This entry covers 19 films that contain lead. Their electron affinity, band gap and ionisation energy were calculated with HSE06, using VASP. PBEsol was used for the preceding structure relaxation.

| crystal | crystal structure | film | electron affinity (eV) | band gap (eV) | ionisation energy (eV) |
|---|---|---|---|---|---|
| CsPbI3(010) | Pnma | 9.5 Å | 2.7 | 3.50 | 6.197 |
| Ca6Pb4S5F10(11-20) | – | 10 Å, Pb at the surface | 2.3 | 3.14 | 5.470 |
| Pb2TeS(11-20) | R-3m | 4.4 Å | 3.1 | 2.10 | 5.197 |
| PbSnS2(110) | P4/mmm | 5.9 Å | 2.6 | 2.01 | 4.599 |
| Pb3TeSe2(010) | P2_1/m | 4.4 Å | 3.2 | 1.94 | 5.160 |
| Pb4Se3S(110) | P4/mmm | 6.0 Å | 2.8 | 1.89 | 4.671 |
| Pb2TeSe(11-20) | R-3m | 4.4 Å | 3.2 | 1.86 | 5.075 |
| Pb3Se2S(100) | Immm | 8.5 Å | 3.3 | 1.67 | 4.962 |
| Pb6SeS5(10-10) | P-3m1 | 7.3 Å | 4.0 | 1.50 | 5.485 |
| PbS(001) | rock salt | 17.7 Å | 3.2 | 1.46 | 4.694 |
| Sn2PbS3(11-20) | P-3m1 | 8.2 Å | 3.3 | 1.44 | 4.730 |
| Pb2SeS(110) | P4mm | 18.4 Å | 3.3 | 1.38 | 4.686 |
| CdPb3S4(11-20) | R-3m | 10.2 Å | 3.9 | 1.15 | 5.024 |
| SrMg4PbC2O2(11-20) | – | 8 Å, Pb at the surface | 3.1 | 1.12 | 4.265 |
| SnPb2Te2Se(10-10) | P-3m1 | 7.7 Å | 4.1 | 1.00 | 5.090 |
| Mg2PbSe3(001) | – | 9 Å, Mg at the surface | 4.6 | 0.91 | 5.473 |
| Sn2Pb3Te3Se2(010) | Imm2 | 12.5 Å | 3.4 | 0.87 | 4.292 |
| GePbSeS(100) | Pmn2_1 | 6.1 Å | 3.8 | 0.82 | 4.637 |
| SnPbTeS(11-20) | R3m | 6.5 Å | 3.9 | 0.69 | 4.580 |

Where the band gap is larger, the electron affinity is mostly smaller. Pb3Se2S(100) has a larger band gap than SrMg4PbC2O2(11-20), at 1.67 eV against 1.12 eV. Yet its electron affinity is larger, at 3.3 eV against 3.1 eV. The band gap ranges from 0.69 eV for SnPbTeS(11-20) to 3.50 eV for CsPbI3(010).